Results for films that contain aluminium: work function, mean nearest-neighbour distance and surface energy

Below are the work function, mean nearest-neighbour distance and surface energy of 19 films that contain aluminium. They were calculated with VASP, using LDA.

<table>
<tr><th>crystal</th><th>crystal structure</th><th>film</th><th>work function (eV)</th><th>mean nearest-neighbour distance (Å)</th><th>surface energy (J/m²)</th></tr>
<tr><td>Al5Cu2(010)</td><td>P-1</td><td>11.3 Å</td><td>4.401</td><td>2.5438</td><td>1.2</td></tr>
<tr><td>TiAl3(100)</td><td>I4/mmm</td><td>7.6 Å</td><td>4.549</td><td>2.6750</td><td>2.1</td></tr>
<tr><td>Ti3AlCu2(010)</td><td>Pmmn</td><td>12.5 Å</td><td>3.992</td><td>2.5433</td><td>2.3</td></tr>
<tr><td>Ta2NbAl9(100)</td><td>C2/m</td><td>4.2 Å</td><td>4.488</td><td>2.6665</td><td>2.5</td></tr>
<tr><td>Al5In2(100)</td><td>C2/m</td><td>13.4 Å</td><td>4.282</td><td>2.7951</td><td>0.9</td></tr>
<tr><td>Al5Ni2(11-20)</td><td>R-3m</td><td>7.0 Å</td><td>4.449</td><td>2.4062</td><td>1.5</td></tr>
<tr><td>Al8Co3(100)</td><td>C2/m</td><td>8.1 Å</td><td>4.066</td><td>2.3896</td><td>1.1</td></tr>
<tr><td>Al4CuRh(100)</td><td>I422</td><td>8.9 Å</td><td>4.434</td><td>2.4530</td><td>1.8</td></tr>
<tr><td>TiTaAl4(100)</td><td>P2/m</td><td>18.1 Å</td><td>4.335</td><td>2.6825</td><td>2.0</td></tr>
<tr><td>Al2CoCu(110)</td><td>P4/mmm</td><td>4.0 Å</td><td>4.929</td><td>2.4470</td><td>2.0</td></tr>
<tr><td>Al2CuRu(110)</td><td>P4/mmm</td><td>10.7 Å</td><td>5.006</td><td>2.5190</td><td>1.9</td></tr>
<tr><td>AlRu(001)</td><td>P2_13</td><td>7.1 Å</td><td>4.762</td><td>2.4619</td><td>2.5</td></tr>
<tr><td>TaAl2Ni(100)</td><td>I-4m2</td><td>3.7 Å</td><td>4.196</td><td>2.4944</td><td>2.0</td></tr>
<tr><td>Al2W(100)</td><td>Cmmm</td><td>3.7 Å</td><td>4.619</td><td>2.5963</td><td>2.0</td></tr>
<tr><td>Al5Ni2Cu2Pt(11-20)</td><td>P3m1</td><td>7.9 Å</td><td>4.768</td><td>2.3938</td><td>1.7</td></tr>
<tr><td>Al2CuAg(110)</td><td>P4mm</td><td>4.0 Å</td><td>4.585</td><td>2.5668</td><td>1.3</td></tr>
<tr><td>Al5Co2(001)</td><td>C2/m</td><td>17.8 Å</td><td>4.270</td><td>2.4202</td><td>1.6</td></tr>
<tr><td>Al3NiPd(11-20)</td><td>P3m1</td><td>6.1 Å</td><td>4.808</td><td>2.4275</td><td>1.8</td></tr>
<tr><td>Al5W(10-10)</td><td>P6_322</td><td>8.4 Å</td><td>4.384</td><td>2.6375</td><td>2.3</td></tr>
</table>

No clear relation between work function and surface energy was seen in this table. The calculated work function was largest for Al2CuRu(110) (5.006 eV) and smallest for Ti3AlCu2(010) (3.992 eV).